**Maximum shift of a host atom, defect formation energy and maximum gap near the Fermi level: results for magnesium interstitials**

For 7 magnesium interstitials, we calculated maximum shift of a host atom, defect formation energy and maximum gap near the Fermi level with PBEsol in VASP. The results are in the table.

```
crystal	crystal structure	defect	max. shift of a host atom (Å)	defect formation energy (eV)	max. gap near the Fermi level (eV)
MgO	wurtzite	Mg interstitial, cell of 37 atoms	0.412	4.621	3.018
Mg2AsI	P3m1	Mg interstitial, cell of 37 atoms	0.286	2.212	0.898
MgZn2Se3	P3m1	Mg interstitial, cell of 25 atoms	2.449	1.607	0.551
MgZnO2	Pmc2_1	Mg interstitial, cell of 33 atoms	1.132	1.487	1.532
MgCd2SeS2	Cm	Mg interstitial, −2.4% biaxial strain in the (11-20) plane, cell of 25 atoms	1.737	1.397	0.746
Mg2Zn4Te3Se3	P3m1	Mg interstitial, cell of 37 atoms	2.702	0.953	0.365
MgZn3O4	Amm2	Mg interstitial, cell of 33 atoms	1.350	0.104	1.163
```

The maximum gap near the Fermi level is largest for the Mg interstitial in MgO, with 3.018 eV, and smallest for the Mg interstitial in Mg2Zn4Te3Se3, with 0.365 eV. The maximum gap near the Fermi level and the maximum shift of a host atom mostly run against each other: a larger maximum gap near the Fermi level usually means a smaller maximum shift of a host atom. Compare the Mg interstitial in MgZnO2 and the Mg interstitial in Mg2AsI. The Mg interstitial in MgZnO2 has a larger maximum gap near the Fermi level (1.532 eV, against 0.898 eV for the Mg interstitial in Mg2AsI), but a larger maximum shift of a host atom (1.132 Å, against 0.286 Å). The energies refer to neutral defects. Atoms added or removed come from or go to the pure elements.